### Table of volume per atom and density for crystals of four elements

The table lists the volume per atom and density of 8 crystals of four elements, as calculated with LDA in GPAW 26.7.0.

\begin{tabular}{lrrr}
\hline
crystal & structure & volume per atom (Å³) & density (g/cm³) \\
\hline
CuBC4N4 & P-43m & 14.96 & 1.98 \\
Ga4SbAsP2 & Cm & 22.36 & 4.99 \\
TaWCN & Pmm2 & 10.25 & 15.82 \\
Sc2GeTe3S & Imm2 & 25.41 & 5.39 \\
SrTi2PbO6 & I-42m & 11.61 & 6.96 \\
ZrTiPb2O6 & R3m & 12.90 & 8.36 \\
HfAl2CdO6 & P-3m1 & 10.87 & 6.73 \\
MgHgTeSe & Pmm2 & 29.52 & 6.07 \\
\hline
\end{tabular}

- With 15.82 g/cm³, the density of TaWCN is the highest in the table. That of CuBC4N4, 1.98 g/cm³, is the lowest.
- In most cases, the volume per atom is smaller where the density is higher.
- One departure is seen for MgHgTeSe, whose density of 6.07 g/cm³ is higher than the 1.98 g/cm³ of CuBC4N4, while its volume per atom of 29.52 Å³ is larger than the 14.96 Å³ of CuBC4N4.
- The atoms of MgHgTeSe are heavier on average than those of CuBC4N4 (107.87 u against 17.84 u). This accounts for the greater density of MgHgTeSe, even though its volume per atom is larger.

These results do not indicate whether every crystal listed can be made, and some of the crystals exist only on paper.